Crystals that contain chlorine: volume per atom, density and band gap

We ran r2SCAN+D4 calculations in VASP on 13 crystals that contain chlorine, and the table shows the resulting volume per atom, density and band gap. While the other values are calculated, the mean atomic mass is read off from the composition given by the formula.

```
crystal,structure,volume per atom (Å³),mean atomic mass (u),density (g/cm³),band gap (eV)
K4Br3Cl,Im-3m,29.895,54,3.00,5.0
CuCl,zinc blende,18.966,49,4.33,1.0
MgCl2,P-4m2,26.237,32,2.01,5.8
K4BrCl3,Im-3m,27.624,43,2.57,5.5
BeCl2,Ibam,22.037,27,2.01,7.1
LiCl,wurtzite,20.173,21,1.74,6.7
MgCl2,Pmma,22.746,32,2.32,5.2
HgSCl,P2_1/m,24.979,89,5.94,0.0
NaCl,rock salt,21.414,29,2.27,6.1
ZnSCl,P2_1/m,18.775,44,3.92,0.0
KCl,CsCl type,26.406,37,2.34,5.9
Zn2NCl,P3m1,16.349,45,4.58,0.3
K2BrCl,P4/mmm,28.785,48,2.79,5.2
```

Crystals with a higher density mostly have a smaller band gap, although the trend is not strict. The tendency does not hold for K4BrCl3 and MgCl2 (Pmma). Although the density of K4BrCl3 is higher (2.57 g/cm³ against 2.32 g/cm³), its band gap is larger than that of MgCl2 (Pmma) (5.5 eV against 5.2 eV).